**Crystals that contain yttrium: density, band gap, mean nearest-neighbour distance and effective electron mass**

We calculated density, band gap, mean nearest-neighbour distance and effective electron mass for 8 crystals that contain yttrium. All values come from LDA calculations carried out in Quantum ESPRESSO 7.5.

| crystal | structure | density (g/cm³) | band gap (eV) | mean nearest-neighbour distance (Å) | electron mass (mₑ) |
|---|---|---|---|---|---|
| YTaO4 | P2/c | 7.9 | 3.981 | 1.966 | 1.60 |
| LaYAl2O6 | R32 | 6.1 | 4.534 | 1.968 | 1.21 |
| Cs2NaYF6 | Fm-3m | 4.8 | 7.398 | 2.344 | 0.43 |
| YScInN3 | Imm2 | 6.5 | 1.088 | 2.263 | 0.38 |
| Y2AsN | P3m1 | 4.7 | 1.101 | 2.363 | 0.31 |
| Y2ScGaN4 | R-3m | 6.0 | 0.455 | 2.257 | 0.30 |
| YBiCl2O2 | P4mm | 6.7 | 2.827 | 2.485 | 0.28 |
| YInAg2Te4 | I-4 | 5.8 | 1.034 | 2.758 | 0.19 |

The largest effective electron mass in the table belongs to YTaO4 (1.60 mₑ), the smallest to YInAg2Te4 (0.19 mₑ). In most pairs of crystals, the one with the larger effective electron mass has the smaller mean nearest-neighbour distance. The comparison of Cs2NaYF6 with Y2ScGaN4 runs against the tendency: the effective electron mass of Cs2NaYF6 is larger (0.43 mₑ against 0.30 mₑ), whereas its mean nearest-neighbour distance is larger (2.344 Å against 2.257 Å).